### Results for crystals that contain strontium: minimum direct gap, formation energy and volume per atom

We ran optB88-vdW calculations in SIESTA for 9 crystals that contain strontium, and the table shows the resulting minimum direct gap, formation energy and volume per atom. The mean atomic mass column needs no calculation of its own, since the formula fixes it.

| crystal | structure | minimum direct gap (eV) | mean atomic mass (u) | formation energy (eV/atom) | volume per atom (Å³) |
|---|---|---|---|---|---|
| Sr3As2 | Fdd2 | 1.00 | 82.54 | -1.253 | 36.74 |
| BaSr2Sn3O9 | P4/mmm | 1.00 | 54.18 | -2.519 | 14.28 |
| NaSrP | half-Heusler | 1.91 | 47.19 | -0.960 | 28.88 |
| SrTiO3 | cubic perovskite | 2.22 | 36.70 | -3.636 | 12.15 |
| Sr3Ti2SnO9 | P4/mmm | 2.26 | 41.42 | -3.221 | 12.78 |
| BaSrZr2O6 | Fm-3m | 3.17 | 50.34 | -3.722 | 14.79 |
| SrO | rock salt | 3.42 | 51.81 | -3.251 | 17.34 |
| Sr2ZrSnO6 | I4/m | 3.54 | 48.12 | -3.130 | 14.01 |
| SrHfO3 | cubic perovskite | 4.03 | 62.82 | -3.782 | 14.12 |

On the whole, minimum direct gap and formation energy move in opposite directions here: a larger minimum direct gap usually comes with a lower formation energy. An example that goes the other way: the minimum direct gap of Sr2ZrSnO6 (3.54 eV) is larger than that of SrTiO3 (2.22 eV), and still Sr2ZrSnO6 has a higher formation energy, -3.130 eV/atom compared with -3.636 eV/atom.